Here are calculated density, Poisson's ratio and mean nearest-neighbour distance for 12 crystals that contain copper. The calculations were done with EAM in LAMMPS. The mean atomic mass is not a calculated result. It follows from the formula.

```
crystal,structure,density (g/cm³),mean atomic mass (u),Poisson's ratio,mean nearest-neighbour distance (Å)
Al2Cu3Ag,P3m1,6.7,58.75,0.3730,2.664
Ni5Cu,Cm,8.9,59.50,0.2946,2.483
NiCu7,Fm-3m,8.9,62.94,0.3243,2.553
Co3Ni2Cu3,P2/m,8.9,60.60,0.3108,2.499
Co3NiCu4,Pm,8.9,61.21,0.3017,2.502
CoCu,NiAs type,8.9,61.24,0.3094,2.524
CoNi2Cu2,I4/mmm,8.9,60.68,0.2968,2.497
Co4Cu3Ag,I4/mmm,9.1,66.78,0.3451,2.543
CoCuAg2,P4mm,9.7,84.55,0.3526,2.619
NiCu5AgPt,Pmm2,11.2,84.92,0.3524,2.543
Cu2AgPt,P2,13.1,107.51,0.3478,2.642
Cu2AgPt,Pmm2,13.1,107.51,0.3706,2.636
```

Crystals with a larger mean nearest-neighbour distance mostly have a higher Poisson's ratio as well, though not in every case. One case against the trend: for Cu2AgPt (P2) the mean nearest-neighbour distance is 2.642 Å and the Poisson's ratio is 0.3478, for CoCuAg2 the mean nearest-neighbour distance is 2.619 Å and the Poisson's ratio is 0.3526. The larger mean nearest-neighbour distance here comes with the lower Poisson's ratio. Averaged over the 6 crystals that contain silver, the Poisson's ratio is 0.3569, against 0.3063 for the rest. Poisson's ratio ranges from 0.2946 for Ni5Cu up to 0.3730 for Al2Cu3Ag.